**Crystals of space group R3 that contain arsenic compared by formation energy and band gap**

The table lists the formation energy and band gap of 12 crystals of space group R3 that contain arsenic. All values were calculated with PBEsol in Quantum ESPRESSO 7.5.

| crystal | formation energy (eV/atom) | band gap (eV) |
|---|---|---|
| Ga2InAs3 | -0.25 | 0.000 |
| Ga5SbAs4P2 | -0.14 | 0.000 |
| AlGa7As6P2 | -0.22 | 0.000 |
| AlGa5Sb3As3 | -0.18 | 0.000 |
| V3Al3As8 | 0.11 | 0.000 |
| AlGa5As6 | -0.32 | 0.568 |
| AlGa5As4P2 | -0.35 | 0.815 |
| KHgAs3O6 | -1.11 | 1.440 |
| NaHgAs3O6 | -1.07 | 1.464 |
| CsHgAs3O6 | -1.12 | 1.470 |
| LiHgAs3O6 | -1.10 | 2.023 |
| CsZnAs3O6 | -1.30 | 2.857 |

Crystals with a higher formation energy mostly have a smaller band gap. The tendency has exceptions. Compare NaHgAs3O6 with KHgAs3O6. The formation energy of NaHgAs3O6 is higher, at -1.07 eV/atom versus -1.11 eV/atom. Its band gap, at 1.464 eV versus 1.440 eV, is larger all the same. Along LiHgAs3O6 2.023 eV, NaHgAs3O6 1.464 eV, KHgAs3O6 1.440 eV, only one element changes, each time to the next one down its group. The band gap drops with each step. Split the table into the 5 crystals that contain oxygen and the rest. The mean band gap is 1.851 eV for the first group and 0.198 eV for the second.